The table lists the band gap, ionisation energy and electron affinity of 7 sheets that contain sulfur, calculated with AM05 in Quantum ESPRESSO. The crystal structures had been relaxed with PBE before these calculations.

| crystal | band gap (eV) | ionisation energy (eV) | electron affinity (eV) |
|---|---|---|---|
| Hf3Se5S | 0.99 | 5.8 | 4.854 |
| PtSnS4 | 1.22 | 6.0 | 4.812 |
| MoS2 | 1.66 | 5.9 | 4.233 |
| WMoS4 | 1.72 | 5.8 | 4.064 |
| Mo3Se2S4 | 1.59 | 5.6 | 4.061 |
| Ge2SeS | 1.35 | 4.7 | 3.361 |
| Sn2SeS | 1.17 | 4.5 | 3.286 |

Crystals with a higher ionisation energy mostly had a larger electron affinity as well. Against this tendency, the electron affinity of MoS2 (4.233 eV) was smaller than that of Hf3Se5S (4.854 eV), even though its ionisation energy was higher (5.9 eV against 5.8 eV). The calculated electron affinity was largest for Hf3Se5S (4.854 eV) and smallest for Sn2SeS (3.286 eV).